## Table of single layers that contain chlorine with energy above the bulk, minimum direct gap and ionisation energy

The following table holds energy above the bulk, minimum direct gap and ionisation energy of 10 single layers that contain chlorine, as computed with PBE+D3(BJ) in VASP.

```
crystal	energy above the bulk (J/m²)	minimum direct gap (eV)	ionisation energy (eV)
AlClO	0.230	6.15	7.84
MgCl2	0.196	6.08	8.22
AlCl3	0.184	5.55	7.90
YScCl6	0.169	4.16	8.22
LiGaCl4	0.198	3.35	7.75
Cd2HgCl6	0.191	2.89	7.69
Bi4BrCl3O4	0.387	2.72	7.37
Al2PCl	0.150	1.83	6.04
NbS2Cl2	0.282	1.64	5.61
Bi2PICl2	0.312	1.32	5.11
```

The minimum direct gap and the ionisation energy tend to rise together here: a larger minimum direct gap usually comes with a higher ionisation energy. AlClO and YScCl6 do not fit the tendency. With the larger minimum direct gap (6.15 eV against 4.16 eV), AlClO still has the lower ionisation energy (7.84 eV against 8.22 eV).